The table below lists the minimum direct gap, density and mean nearest-neighbour distance of 9 crystals that contain copper, all calculated with r2SCAN-L in VASP.

```
crystal	minimum direct gap (eV)	density (g/cm³)	mean nearest-neighbour distance (Å)
Mg2ScCuS4 (I-42m)	2.26	2.738	2.38
Mg2AlCuS4 (I-42m)	2.45	2.741	2.31
Mg2InCuS4 (I-42m)	1.36	3.376	2.38
Cu2SiS3 (Cmc2_1)	1.63	3.966	2.17
Cu3P (ReO3 type)	0.66	4.405	2.19
CuScO2 (R-3m)	2.37	4.553	1.91
Cu3As (ReO3 type)	0.91	4.646	2.28
CuPN2 (I-42d)	2.23	5.274	1.76
Cu3N (ReO3 type)	0.85	6.109	1.91
```

- Of the crystals listed, Cu3N has the highest density (6.109 g/cm³), while the lowest density belongs to Mg2ScCuS4 (2.738 g/cm³).
- Sorting the crystals by mean nearest-neighbour distance reveals a general tendency for the density to be lower where the mean nearest-neighbour distance is larger.
- Comparing Cu3As with Cu2SiS3 shows a departure from the tendency: Cu3As has the larger mean nearest-neighbour distance (2.28 Å versus 2.17 Å) but the higher density (4.646 g/cm³ versus 3.966 g/cm³).
- For Cu3N 6.109 g/cm³, Cu3P 4.405 g/cm³, Cu3As 4.646 g/cm³, the steps down the group of the varying element do not shift the density in a single direction.
- The 3 crystals that contain magnesium have a mean density of 2.952 g/cm³, while the mean for the remaining crystals is 4.825 g/cm³.

These calculations do not settle whether every crystal listed can be made, and some of them have so far existed only on paper.